**Computed values of density of states near the Fermi level and outward shift of the neighbours: point defects in crystals that contain manganese**

Listed below are 8 point defects in crystals that contain manganese with their density of states near the Fermi level and outward shift of the neighbours, as obtained from r2SCAN calculations in VASP.

```
crystal	crystal structure	defect	DOS within 0.4 eV of the Fermi level (states/eV per atom)	mean outward shift of neighbours (Å)
MnPtSb	half-Heusler	Pt-on-Sb antisite, cell of 24 atoms	0.338	0.047
MnNiSb	half-Heusler	Sb vacancy, cell of 23 atoms	0.356	0.063
La2MnSb4	P-4m2	Sb vacancy (site 2 of 3), cell of 27 atoms	0.382	-0.016
MnAlGe	P4/nmm	Al-on-Ge antisite, cell of 24 atoms	0.345	-0.003
Mn2AlGaSn2	P4mm	Ga vacancy, cell of 23 atoms	0.467	-0.050
MnPd	CsCl type	Mn vacancy, cell of 31 atoms	0.429	-0.059
MnB2	P6/mmm	B vacancy, cell of 23 atoms	0.260	-0.012
MnSi	P2_13	Si vacancy, cell of 31 atoms	0.435	-0.021
```

Crystals with a larger outward shift of the neighbours tend to have a lower density of states near the Fermi level. An exception is the Sb vacancy in MnNiSb: its outward shift of the neighbours is larger than that of the B vacancy in MnB2 (0.063 Å against −0.012 Å), but its density of states near the Fermi level is higher (0.356 states/eV per atom against 0.260 states/eV per atom). Among the 3 crystals that contain antimony, the outward shift of the neighbours averages 0.031 Å. The other crystals average −0.029 Å.